Calculated maximum atomic spin moment and defect formation energy of point defects in crystals that contain molybdenum

The table below lists the maximum atomic spin moment and defect formation energy of 12 point defects in crystals that contain molybdenum, as I calculated them with PBE+D3(BJ) in VASP 6.6.1.

<table>
<tr><th>crystal</th><th>crystal structure</th><th>defect</th><th>max. spin moment of an atom (μB)</th><th>defect formation energy (eV)</th></tr>
<tr><td>TiMoTeS3</td><td>P3m1</td><td>S vacancy (site 1 of 3), cell of 23 atoms</td><td>0.00</td><td>1.785</td></tr>
<tr><td>WMo3Se2S6</td><td>P-6m2</td><td>S-on-Mo antisite (site 2 of 2), cell of 36 atoms</td><td>0.03</td><td>5.657</td></tr>
<tr><td>VMoSeS3</td><td>P3m1</td><td>S vacancy (site 3 of 3), cell of 23 atoms</td><td>0.70</td><td>3.334</td></tr>
<tr><td>VMoTe3S</td><td>P3m1</td><td>Te vacancy (site 2 of 3), cell of 23 atoms</td><td>0.00</td><td>1.342</td></tr>
<tr><td>VWMo2Se8</td><td>P-6m2</td><td>Se vacancy (site 2 of 4), cell of 35 atoms</td><td>0.25</td><td>1.741</td></tr>
<tr><td>VMoSe2S2</td><td>P3m1</td><td>V vacancy, cell of 23 atoms</td><td>0.22</td><td>4.248</td></tr>
<tr><td>Mo4Se7S</td><td>Pm</td><td>Se-on-Mo antisite (site 1 of 4), cell of 24 atoms</td><td>0.01</td><td>5.276</td></tr>
<tr><td>VMoTe2S2</td><td>P3m1</td><td>V-on-Mo antisite, cell of 24 atoms</td><td>0.74</td><td>0.006</td></tr>
<tr><td>W3MoSe7S</td><td>P3m1</td><td>Se-on-W antisite (site 2 of 3), cell of 36 atoms</td><td>0.02</td><td>4.929</td></tr>
<tr><td>Mo4TeSe3S4</td><td>P3m1</td><td>Se vacancy (site 1 of 3), cell of 35 atoms</td><td>0.00</td><td>2.928</td></tr>
<tr><td>W2Mo2Se7S</td><td>P3m1</td><td>Se-on-Mo antisite (site 2 of 2), cell of 36 atoms</td><td>0.03</td><td>4.981</td></tr>
<tr><td>WMoSeS3</td><td>P3m1</td><td>Se-on-Mo antisite (next to 6 S), cell of 36 atoms</td><td>0.03</td><td>5.857</td></tr>
</table>

Sorting the crystals by defect formation energy does not bring their maximum atomic spin moment into any recognisable order. For the crystals that contain vanadium, 5 in all, the maximum atomic spin moment averages 0.38 μB, while the others average 0.02 μB.

The defects carry no charge, and each energy assumes that atoms are exchanged with the pure elements.